Substitution energy, maximum gap near the Fermi level and change in volume per atom of point defects in crystals that contain oxygen, calculated values

The table below lists the substitution energy, maximum gap near the Fermi level and change in volume per atom of 7 point defects in crystals that contain oxygen. I calculated all values with vdW-DF3-opt2 in Quantum ESPRESSO.

```
crystal   crystal structure                      defect  substitution energy (eV)  max. gap near the Fermi level (eV)  change in volume (%)
ZnO                wurtzite  Ta-doped, cell of 36 atoms                       0.7                               0.627                 4.715
TiO2               I4_1/amd  Pt-doped, cell of 30 atoms                       9.0                               1.685                 0.883
SrTiO3               I4/mcm  Cu-doped, cell of 40 atoms                       9.7                               1.282                -0.526
LiTaO3                  R3c   B-doped, cell of 40 atoms                       4.0                               3.539                -0.881
SrO               rock salt  Ca-doped, cell of 32 atoms                      -0.2                               3.264                -1.194
AlAgO2             P6_3/mmc  Cu-doped, cell of 32 atoms                      -0.2                               1.336                -1.272
In2Ge2O7               C2/m  Si-doped, cell of 33 atoms                      -3.7                               2.039                -2.050
```

In most cases, the crystal with the higher substitution energy also has the larger change in volume per atom. Not every pair follows this. For Cu-doped SrTiO3 the substitution energy is 9.7 eV and for Ta-doped ZnO it is 0.7 eV, so Cu-doped SrTiO3 has the higher substitution energy, yet the change in volume per atom of Cu-doped SrTiO3, -0.526 %, is smaller than that of Ta-doped ZnO, 4.715 %. The substitution energy ranges from -3.7 eV for Si-doped In2Ge2O7 up to 9.7 eV for Cu-doped SrTiO3.